Calculated values of Poisson's ratio, density and volume per atom are tabulated for 11 crystals that contain lead. The method is PBEsol and the program VASP.

| crystal | structure | Poisson's ratio | density (g/cm³) | volume per atom (Å³) |
|---|---|---|---|---|
| In3Pb | Cmmm | 0.43 | 8.543 | 26.81 |
| ZnNi2Pb | Heusler | 0.43 | 11.432 | 14.16 |
| Si2PbN4 | P2_1/m | 0.37 | 5.847 | 12.96 |
| LaPbS2 | P4/mmm | 0.34 | 6.736 | 25.28 |
| La2TiPbO6 | R-3 | 0.32 | 7.089 | 14.73 |
| Sn4PbS5 | I4/mmm | 0.28 | 5.817 | 24.05 |
| GePb3Se4 | Pm-3m | 0.27 | 7.829 | 26.78 |
| Pb4TeSe2S | P4/mmm | 0.27 | 8.181 | 29.09 |
| Mg2Pb | antifluorite | 0.26 | 5.339 | 26.52 |
| Si5PbN8 | R-3m | 0.20 | 5.795 | 9.41 |
| Si7PbC8 | F-43m | 0.20 | 4.643 | 11.17 |

A similar density need not mean a similar Poisson's ratio: Si2PbN4 and Si5PbN8 have densities of 5.847 g/cm³ and 5.795 g/cm³ but Poisson's ratios of 0.37 and 0.20. Where the density is higher, the Poisson's ratio is mostly higher too. Pb4TeSe2S and Si2PbN4 go against this: Pb4TeSe2S has the higher density (8.181 g/cm³ against 5.847 g/cm³), yet its Poisson's ratio is lower (0.27 against 0.37).